**Table of crystals of space group Fm-3m with Poisson's ratio, mean nearest-neighbour distance and transverse speed of sound**

This table holds Poisson's ratio, mean nearest-neighbour distance and transverse speed of sound of 9 crystals of space group Fm-3m. None of it is measured. I calculated everything with WC in SIESTA.

| crystal | Poisson's ratio | mean nearest-neighbour distance (Å) | transverse speed of sound (km/s) |
|---|---|---|---|
| KLaTi2O6 | 0.251 | 2.1043 | 4.74 |
| Ba2ZrSnO6 | 0.242 | 2.2560 | 3.80 |
| K2TaBiO6 | 0.201 | 2.1741 | 3.79 |
| BaSrHf2O6 | 0.240 | 2.2354 | 3.72 |
| Ca6Sb2AsN | 0.213 | 2.6605 | 3.10 |
| TaFe3 | 0.334 | 2.5303 | 2.73 |
| Cs2AgAsBr6 | 0.317 | 2.9098 | 1.61 |
| Cs2InAgBr6 | 0.324 | 2.9474 | 1.54 |
| Cs2AgBiBr6 | 0.337 | 3.0118 | 1.42 |

The Poisson's ratio ranges from 0.201 for K2TaBiO6 to 0.337 for Cs2AgBiBr6. The Poisson's ratio and the transverse speed of sound tend to move in opposite directions here.

Compare KLaTi2O6 and Ca6Sb2AsN. The Poisson's ratio of KLaTi2O6 is higher (0.251 against 0.213), but its transverse speed of sound, 4.74 km/s, is higher than that of Ca6Sb2AsN, 3.10 km/s. Mean Poisson's ratio: 0.326 for the 3 crystals that contain silver, 0.247 for the rest.